Here we collect calculated band gap and maximum atomic spin moment for 6 single layers that contain selenium. The calculations used HSEsol and were run in VASP 6.6.1. We took the structures as relaxed with PBE and did not relax them again.

```
crystal	band gap (eV)	max. spin moment of an atom (μB)
CrSe2	0.0	3.0
Mn2SbPSe6	0.0	4.2
VTeSe	0.4	1.4
MnPtSe3S	0.5	3.6
MnPtSe2S2	0.6	3.6
MnPtSeS3	0.9	3.5
```

Of all the crystals listed, Mn2SbPSe6 has the largest maximum atomic spin moment, at 4.2 μB. The smallest value belongs to VTeSe, at 1.4 μB. For this set of crystals, the maximum atomic spin moment does not follow the band gap in any obvious way.